# Crystals of four elements: formation energy, density and volume per atom

We consider 10 crystals of four elements. Their formation energy, density and volume per atom, given in the table, are results of PBEsol calculations carried out in Quantum ESPRESSO.

```
crystal,structure,formation energy (eV/atom),density (g/cm³),volume per atom (Å³)
TaNbTe5Se3,P1,-0.393,7.3,26.2
Ba2ZrTiSe6,P-3m1,-1.575,5.7,25.9
AlGaAsP,P3m1,-0.420,3.9,21.5
InBSbP,Pmm2,0.172,5.5,21.1
Ba3Sr3Zn2N6,P-6,-0.448,5.3,20.1
La2MnCoSi2,P-4m2,-0.613,6.4,19.3
Y2InPdGe4,P4/mmm,-0.570,7.4,19.3
BaSnSO2,P4/mmm,-1.662,6.0,17.8
PdPt3Si2Ge2,Pm,-0.615,12.0,15.4
SrCaHf2O6,P4mm,-3.401,7.0,13.8
```

On the whole, crystals with a higher formation energy also have a larger volume per atom. The tendency does not hold in every case. Compare Ba3Sr3Zn2N6 and Ba2ZrTiSe6: the former has the higher formation energy (-0.448 eV/atom against -1.575 eV/atom), but its volume per atom is smaller (20.1 Å³ against 25.9 Å³). The highest formation energy in the table belongs to InBSbP (0.172 eV/atom), the lowest to SrCaHf2O6 (-3.401 eV/atom).